# Computed shear modulus and minimum optical phonon frequency, crystals of two elements

Entries: 14 crystals of two elements. Columns: shear modulus and minimum optical phonon frequency, as calculated with PET-OMAD-S in UPET 0.3.1. Unlike the other columns, the mean atomic mass needs no calculation: the formula fixes it.

| crystal | structure | shear modulus (GPa) | min. optical phonon at Γ (cm⁻¹) | mean atomic mass (u) |
|---|---|---|---|---|
| ScAu2 | I4/mmm | 51.3 | 98 | 146.3 |
| W2Mo5 | C2/m | 100.2 | 145 | 121.1 |
| Al3Ni2 | P-3m1 | 87.6 | 200 | 39.7 |
| MgNb3 | Pm-3n | 21.8 | 85 | 75.8 |
| Ta2S5 | I4/mmm | 22.0 | −67 | 74.6 |
| Sr2Ge | Pnma | 21.0 | 58 | 82.6 |
| ZrNi | Cmcm | 38.7 | 123 | 75.0 |
| ZrB2 | P6/mmm | 201.2 | 441 | 37.6 |
| TeSe | P4/mmm | 17.6 | 95 | 103.3 |
| CuI | wurtzite | 15.7 | 39 | 95.2 |
| Rh4Ru3 | C2/m | 192.4 | 126 | 102.1 |
| NbMo | Cmmm | 58.8 | 175 | 94.4 |
| TiW4 | R-3m | 92.8 | 151 | 156.6 |
| Na3Sb | Fm-3m | 10.9 | 85 | 47.7 |

In most cases a higher shear modulus comes with a higher minimum optical phonon frequency. The comparison between Ta2S5 and Na3Sb breaks the pattern. The shear modulus is 22.0 GPa for Ta2S5 and 10.9 GPa for Na3Sb, but the minimum optical phonon frequency of Ta2S5, −67 cm⁻¹, is lower than the 85 cm⁻¹ found for Na3Sb.

Any frequency listed below zero is imaginary, which means this form of the structure is not stable.